**Computed minimum direct gaps across crystals that contain tungsten**

This page gives calculated minimum direct gaps for 15 crystals that contain tungsten. The calculations were done in VASP at the r2SCAN+rVV10 level. The crystal structures had been relaxed with rev-vdW-DF2 before these calculations. The mean atomic mass is not a calculated result. It follows directly from the formula.

```json
[
  {"crystal": "WMoS4", "structure": "P-3m1", "mean atomic mass (u)": 68, "minimum direct gap (eV)": 1.60},
  {"crystal": "W2Te3Se", "structure": "P3m1", "mean atomic mass (u)": 138, "minimum direct gap (eV)": 0.94},
  {"crystal": "W4Te7Se", "structure": "P3m1", "mean atomic mass (u)": 142, "minimum direct gap (eV)": 0.70},
  {"crystal": "HgWTeO6", "structure": "P-42_1m", "mean atomic mass (u)": 68, "minimum direct gap (eV)": 2.87},
  {"crystal": "ZrWO5", "structure": "Pmc2_1", "mean atomic mass (u)": 51, "minimum direct gap (eV)": 1.38},
  {"crystal": "WMo3Se8", "structure": "Pmm2", "mean atomic mass (u)": 92, "minimum direct gap (eV)": 1.23},
  {"crystal": "WSiGeO6", "structure": "P2", "mean atomic mass (u)": 42, "minimum direct gap (eV)": 3.01},
  {"crystal": "HfWO5", "structure": "Pmc2_1", "mean atomic mass (u)": 63, "minimum direct gap (eV)": 1.26},
  {"crystal": "WMo3Te8", "structure": "Imm2", "mean atomic mass (u)": 124, "minimum direct gap (eV)": 1.02},
  {"crystal": "WMoTe3S", "structure": "Pmc2_1", "mean atomic mass (u)": 116, "minimum direct gap (eV)": 0.92},
  {"crystal": "W2TeS3", "structure": "Pmn2_1", "mean atomic mass (u)": 99, "minimum direct gap (eV)": 0.75},
  {"crystal": "CrWO6", "structure": "P2_1/m", "mean atomic mass (u)": 41, "minimum direct gap (eV)": 1.67},
  {"crystal": "TiWO5", "structure": "Pmc2_1", "mean atomic mass (u)": 45, "minimum direct gap (eV)": 1.57},
  {"crystal": "W2TeSe3", "structure": "P3m1", "mean atomic mass (u)": 122, "minimum direct gap (eV)": 1.20},
  {"crystal": "WMoO6", "structure": "Pmc2_1", "mean atomic mass (u)": 47, "minimum direct gap (eV)": 2.61}
]
```

There is a rough trend that the minimum direct gap is smaller where the mean atomic mass is higher. The trend breaks for HgWTeO6 and TiWO5. HgWTeO6 has a mean atomic mass of 68 u and TiWO5 one of 45 u, yet the minimum direct gap is 2.87 eV for HgWTeO6 and 1.57 eV for TiWO5, so larger for HgWTeO6. If we split the table, the 7 crystals that contain oxygen average 2.05 eV in minimum direct gap, and the remaining ones 1.04 eV. The largest minimum direct gap in the table belongs to WSiGeO6 (3.01 eV), the smallest minimum direct gap to W4Te7Se (0.70 eV). Replacing one element by the next one down its group lowers the minimum direct gap each time (TiWO5 1.57 eV, ZrWO5 1.38 eV, HfWO5 1.26 eV).